**Densities of states near the Fermi level for crystals that contain aluminium**

The following 11 crystals that contain aluminium are listed with their densities of states near the Fermi level, as calculated in GPAW 26.7.0 with PBE. Mean atomic mass is fixed by the formula and is not a calculated quantity.

| crystal | structure | DOS within 0.2 eV of the Fermi level (states/eV per atom) | mean atomic mass (u) |
|---|---|---|---|
| Hf4AlInC2 | P-6m2 | 0.27 | 109.97 |
| Al6Cu | C2/m | 0.38 | 32.21 |
| Al6CoPt | P-6m2 | 0.38 | 51.99 |
| AlIn2 | I4/mmm | 0.48 | 85.54 |
| AlCuIr | Fmmm | 0.49 | 94.25 |
| Al4CoCu | P4/mmm | 0.50 | 38.40 |
| TaAl3 | Cu3Au type | 0.56 | 65.47 |
| Al4AgPtRu2 | R-3m | 0.59 | 76.63 |
| MnAlNi | P6_3/mmc | 0.65 | 46.87 |
| Al3W | I4/mmm | 0.68 | 66.20 |
| TaAl2Ni | I-4m2 | 0.78 | 73.40 |

Mean atomic mass and density of states near the Fermi level show no clear relation in this table. Density of states near the Fermi level ranges from 0.27 states/eV per atom for Hf4AlInC2 to 0.78 states/eV per atom for TaAl2Ni.